**Calculated lattice parameter c, density and mean nearest-neighbour distance of crystals of space group Cmc2_1**

This table holds calculated lattice parameter c, density and mean nearest-neighbour distance for 14 crystals of space group Cmc2_1. The calculations used CHGNet 0.3.0 and were run in the chgnet package. Mean atomic mass comes from the chemical formula, not from the calculations.

```
crystal     c (Å)  mean atomic mass (u)  density (g/cm³)  mean nearest-neighbour distance (Å)
Al2InP3    6.5235                    44             3.26                               2.4061
WP2        5.1729                    82             9.03                               2.3128
MgCd2O3    4.7893                    50             5.67                               2.1322
LaTaN2F2   6.2315                    64             7.02                               2.0993
MgSn2O3    5.8939                    52             4.87                               2.0799
MgZnCd2O4  5.5414                    47             5.41                               2.0549
LaTaO4     5.6754                    64             7.53                               2.0386
GaB2P3     5.6235                    31             3.55                               2.0213
Al3PN2     5.2764                    23             2.91                               1.9945
ScTaO4     5.2433                    48             6.15                               1.9737
MgCu2O3    5.1957                    33             4.76                               1.9545
AlGaInN3   5.3170                    42             5.57                               1.9509
Al2GaN3    5.0760                    28             4.18                               1.9127
Si2N2O     4.9013                    20             2.73                               1.6800
```

For Al2InP3 the mean nearest-neighbour distance is 2.4061 Å, the largest value here. For Si2N2O it is 1.6800 Å, the smallest value. Crystals with a larger mean nearest-neighbour distance mostly have a higher mean atomic mass as well. Al2InP3 and LaTaO4 go against this tendency. Al2InP3 has the larger mean nearest-neighbour distance of the two (2.4061 Å against 2.0386 Å). Yet its mean atomic mass is lower: 44 u against 64 u. Another case is Al3PN2 compared with AlGaInN3. Al3PN2 has the larger mean nearest-neighbour distance of the two, 1.9945 Å, while AlGaInN3 has 1.9509 Å. However, the mean atomic mass of Al3PN2 is 23 u, which is lower than the value for AlGaInN3, 42 u.